**Lattice parameter c and density of states near the Fermi level computed for crystals of space group P4/nmm that contain nickel**

Below are the lattice parameter c and density of states near the Fermi level of 6 crystals of space group P4/nmm that contain nickel. The calculations used PBE as implemented in GPAW.

```
crystal  c (Å)  DOS within 0.2 eV of the Fermi level (states/eV per atom)
TiNi      5.68                                                        1.2
LiNiP     5.85                                                        0.7
FeNi      7.30                                                        0.9
LaNiBN    7.50                                                        0.5
ZrNiP2    8.94                                                        0.4
BaNiS2    8.98                                                        0.5
```

Crystals with a higher density of states near the Fermi level mostly have a smaller lattice parameter c. The tendency does not hold for FeNi and LiNiP. Although FeNi has a higher density of states near the Fermi level (0.9 states/eV per atom against 0.7 states/eV per atom), its lattice parameter c of 7.30 Å is larger than the 5.85 Å of LiNiP. The density of states near the Fermi level is highest for TiNi, at 1.2 states/eV per atom, and lowest for ZrNiP2, at 0.4 states/eV per atom.